## Surface energy and mean nearest-neighbour distance computed for a set of films that contain palladium

The table below lists the surface energy and mean nearest-neighbour distance of 9 films that contain palladium, all calculated with PET-OMAD-S in UPET 0.3.1.

```
crystal	crystal structure	film	surface energy (J/m²)	mean nearest-neighbour distance (Å)
NiPdGe(100)	P4/nmm	9.1 Å	1.68	2.384
PdSe2(001)	Pa-3	6.2 Å	0.30	2.450
PdGe(001)	Pnma	12.4 Å	1.31	2.488
PdIr5(10-10)	P-3m1	4.7 Å	2.86	2.559
Rb2Pd3Se4(010)	Fddd	5.5 Å	0.66	2.603
Ti2ZnPd(110)	P4/mmm	9.0 Å	1.59	2.706
HfPd3(0001)	P6_3/mmc	11.6 Å	1.69	2.714
AuPd(11-20)	R-3m	8.4 Å	1.61	2.728
Ag2PdSn(100)	Pmmn	7.0 Å	0.89	2.757
```

As far as this table goes, the mean nearest-neighbour distance and the surface energy are not related in any obvious way. The surface energy ranges from 0.30 J/m² for PdSe2(001) up to 2.86 J/m² for PdIr5(10-10).